This table contains the defect formation energy and density of states near the Fermi level of 15 point defects in crystals that contain molybdenum. All values were obtained from calculations with PBEsol in Quantum ESPRESSO 7.5.

| crystal | crystal structure | defect | defect formation energy (eV) | DOS within 0.4 eV of the Fermi level (states/eV per atom) |
|---|---|---|---|---|
| CrMoC2 | P6_3/mmc | C vacancy, cell of 31 atoms | 1.28 | 0.420 |
| Zr3Hf2MoN6 | Amm2 | O interstitial, cell of 25 atoms | -0.68 | 0.296 |
| Al12Mo | Im-3 | Mo-on-Al antisite, cell of 26 atoms | 0.55 | 0.397 |
| WMoC | P3m1 | W interstitial, cell of 28 atoms | 6.82 | 0.489 |
| Ta2Mo2CN3 | P3m1 | Ta-on-Mo antisite (next to 3 C and 3 N), cell of 32 atoms | -0.76 | 0.315 |
| VMoB4 | Pmmm | V-on-Mo antisite, cell of 24 atoms | -1.39 | 0.444 |
| MoB2 | R-3m | O interstitial, cell of 25 atoms | 1.54 | 0.227 |
| Hf2NbMoN4 | P-6m2 | N vacancy (next to 3 Hf and 3 Nb), cell of 31 atoms | 3.31 | 0.469 |
| MoSiGe | I4mm | Si-on-Mo antisite, cell of 27 atoms | 4.53 | 0.295 |
| Al10WMo | P312 | Al vacancy (site 3 of 5), cell of 35 atoms | 2.10 | 0.279 |
| Ta2W2MoN5 | P3m1 | N vacancy (site 4 of 5), cell of 39 atoms | 2.04 | 0.385 |
| Cr3MoB4 | Amm2 | Cr vacancy (site 1 of 2), cell of 23 atoms | 2.53 | 0.567 |
| IrMo | WC type | Ir-on-Mo antisite, cell of 36 atoms | 0.12 | 0.761 |
| TiNbMoSi6 | P2 | Mo-on-Ti antisite, cell of 36 atoms | 0.46 | 0.329 |
| NbMoB4 | P6/mmm | Mo vacancy, cell of 23 atoms | 0.26 | 0.323 |

- The defect formation energy ranges from -1.39 eV for the V-on-Mo antisite in VMoB4 to 6.82 eV for the W interstitial in WMoC.
- The density of states near the Fermi level does not appear to follow the defect formation energy in any consistent way across this set of crystals.
- Averaged over the 3 crystals that contain tungsten, the defect formation energy is 3.65 eV. For the others, the mean is 0.98 eV.

The defects considered are neutral. Their energies are given for atoms exchanged with the pure elements.